Computed densities in crystals of space group P6/mmm

For 17 crystals of space group P6/mmm, the densities were calculated with PBE in the unnamed plane-wave code, and the results are collected in the table. Mean atomic masses are given for reference. They follow from the chemical formulas and are not results of the calculations.

| crystal | density (g/cm³) | mean atomic mass (u) |
|---|---|---|
| Sb2S | 5.78 | 91.9 |
| Sn2Sb2Te | 6.20 | 121.7 |
| ZnAlC2N2 | 2.92 | 24.1 |
| Pt2As | 15.12 | 155.0 |
| BaMg2N2 | 2.21 | 42.8 |
| Sn2Te | 6.64 | 121.7 |
| GaAs4 | 4.36 | 73.9 |
| TaRuGe3 | 6.94 | 100.0 |
| AlB2 | 3.13 | 16.2 |
| BaC5 | 5.20 | 32.9 |
| BaTiO3 | 3.13 | 46.6 |
| CdW2 | 15.16 | 160.0 |
| Be2CdS2 | 2.76 | 38.9 |
| CsZn2 | 4.13 | 87.9 |
| YCu2Sb3 | 6.79 | 96.9 |
| Ge2Te3O | 4.01 | 90.7 |
| Co2S | 6.39 | 50.0 |

Crystals with a higher density tend to have a higher mean atomic mass as well. The trend does not hold everywhere. Compared with BaMg2N2, AlB2 has a higher density (3.13 g/cm³ against 2.21 g/cm³), but its mean atomic mass is lower (16.2 u against 42.8 u). Density equals the mean atomic mass divided by the volume per atom. For BaMg2N2 the volume per atom is 32.22 Å³, against 8.59 Å³ for AlB2, and this explains why BaMg2N2 is the less dense crystal despite its heavier atoms. BaC5 is another exception: it has the higher density (5.20 g/cm³ against 3.13 g/cm³ for BaTiO3), yet its mean atomic mass is lower, at 32.9 u compared with 46.6 u. Each atom of BaTiO3 occupies 24.77 Å³ on average, while in BaC5 the figure is 10.51 Å³. Because density is the mean atomic mass divided by the volume per atom, this makes BaTiO3 the less dense of the two, even though its atoms are heavier. The density ranges from 2.21 g/cm³ for BaMg2N2 to 15.16 g/cm³ for CdW2.